### Crystals of two elements: elastic constant C44, bulk modulus and maximum zone-centre phonon frequency without LO shift

For 9 crystals of two elements, the elastic constant C44, bulk modulus and maximum zone-centre phonon frequency without LO shift were computed at the PBEsol level in ABINIT 10.8.3 and are listed here.

```
crystal             C44 (GPa)  bulk modulus (GPa)  max. phonon at Γ, no LO shift (cm⁻¹)
HgTe (zinc blende)       21.0                  43                                   111
HgSe (zinc blende)       22.4                  51                                   126
LiI (rock salt)          15.0                  23                                   158
InSb (zinc blende)       26.1                  42                                   173
InP (zinc blende)        42.6                  66                                   296
GaP (zinc blende)        67.7                  86                                   357
VN (rock salt)          128.8                 343                                   395
AlP (zinc blende)        60.1                  87                                   436
BP (zinc blende)        188.2                 169                                   811
```

As a tendency, a higher bulk modulus went with a higher elastic constant C44 in this table. Comparing HgTe with InSb gave an exception. HgTe had a higher bulk modulus, 43 GPa against 42 GPa, and still an elastic constant C44 that was lower, 21.0 GPa against 26.1 GPa. The elastic constant C44 was highest for BP (188.2 GPa) and lowest for LiI (15.0 GPa).